**Mean nearest-neighbour distance and formation energy for a set of crystals of space group P4mm**

We calculated the mean nearest-neighbour distance and formation energy of 10 crystals of space group P4mm. The method was PBE, and the program was GPAW. The mean atomic mass comes from the formula alone, not from the calculations.

```
crystal,mean nearest-neighbour distance (Å),formation energy (eV/atom),mean atomic mass (u)
BaCaTi2O6,2.0394,-3.063,36.91
YScAl2N4,2.0057,-1.290,30.48
CaSnS3,2.5435,-0.883,50.99
LaCeTa2SeS,2.8168,-0.690,125.33
Ta3NbS10,2.3322,-0.540,68.31
CeTi2Ge2Sb,2.8038,-0.433,83.81
CoPtRu2Si8,2.4079,-0.343,56.74
Hg3Pb3Se4S2,2.8336,-0.281,133.61
Na2Al2SiPb,2.8513,-0.050,55.87
Zn2PbAsP,2.6089,-0.029,88.77
```

The table shows a trend. When the formation energy is higher, the mean nearest-neighbour distance is mostly larger too. LaCeTa2SeS and CoPtRu2Si8 are a counterexample. With -0.343 eV/atom against -0.690 eV/atom, CoPtRu2Si8 has the higher formation energy. But its mean nearest-neighbour distance is smaller: 2.4079 Å, against 2.8168 Å for LaCeTa2SeS.

The calculations say nothing about whether each crystal can be made. Some of them exist only on paper.